**Table of gap between filled and empty levels and maximum atomic spin moment for point defects in crystals that contain magnesium**

We calculate the gap between filled and empty levels and maximum atomic spin moment of 8 point defects in crystals that contain magnesium with LDA, using GPAW 26.7.0, and collect the results in the table below. Before these calculations, another method, PBE, relaxed the structures.

| crystal | crystal structure | defect | gap between filled and empty levels (eV) | max. spin moment of an atom (μB) |
|---|---|---|---|---|
| MgZnSe2 | P3m1 | Mg interstitial, cell of 37 atoms | 0.000 | 0.00 |
| MgZnCd2Te4 | I-4 | Mg vacancy, cell of 31 atoms | 0.000 | 0.00 |
| Mg2SiGeN4 | Pc | Bi-doped, cell of 32 atoms | 0.026 | 0.11 |
| MgAl2O4 | R3m | N-doped, cell of 28 atoms | 0.000 | 0.25 |
| MgZnCdO3 | Cmc2_1 | 16.7% N | 0.000 | 0.26 |
| Mg2B2O5 | P-1 | 10% N | 0.489 | 0.30 |
| MgBe3O4 | Cm | Be vacancy (site 3 of 3), cell of 31 atoms | 0.506 | 0.34 |
| MgO2 | Pa-3 | 12.5% Cl | 0.688 | 0.35 |

The mean gap between filled and empty levels is 0.000 eV for the 3 crystals that contain zinc and 0.342 eV for the rest. Sort the table by maximum atomic spin moment, and the gap between filled and empty levels mostly increases along with it. MgZnCdO3 with 16.7% N does not fit this tendency: its maximum atomic spin moment is larger than that of Bi-doped Mg2SiGeN4 (0.26 μB against 0.11 μB), yet its gap between filled and empty levels is smaller, 0.000 eV against 0.026 eV.